### Table of formation energy and mean nearest-neighbour distance for crystals of space group R3m that contain tin

In the table I have put together the formation energy and mean nearest-neighbour distance of 9 crystals of space group R3m that contain tin. I calculated every value myself in the unnamed plane-wave code at the r2SCAN level.

\begin{tabular}{lrr}
\hline
crystal & formation energy (eV/atom) & mean nearest-neighbour distance (Å) \\
\hline
SnC & 0.695 & 2.184 \\
Ge11Sn3 & 0.050 & 2.506 \\
MnCu4Sn & -0.044 & 2.580 \\
Ti2Si3Sn2C3 & 0.279 & 2.142 \\
Hf2Si3Sn2C3 & 0.249 & 2.184 \\
CdSnAsP & -0.146 & 2.534 \\
SiGe5Sn2 & 0.079 & 2.503 \\
Zr2Si3Sn2C3 & 0.473 & 2.130 \\
MnAg4Sn & 0.148 & 2.880 \\
\hline
\end{tabular}

The formation energy ranges from -0.146 eV/atom for CdSnAsP to 0.695 eV/atom for SnC. In general I found that a higher formation energy goes together with a smaller mean nearest-neighbour distance, but not in every case. I noticed at least one case that does not fit. With 0.148 eV/atom, the formation energy of MnAg4Sn is higher than the 0.050 eV/atom of Ge11Sn3, but the mean nearest-neighbour distance of MnAg4Sn is larger, at 2.880 Å against 2.506 Å.

I should point out that these calculations cannot tell whether every one of these crystals can be made. Some of them exist only on paper.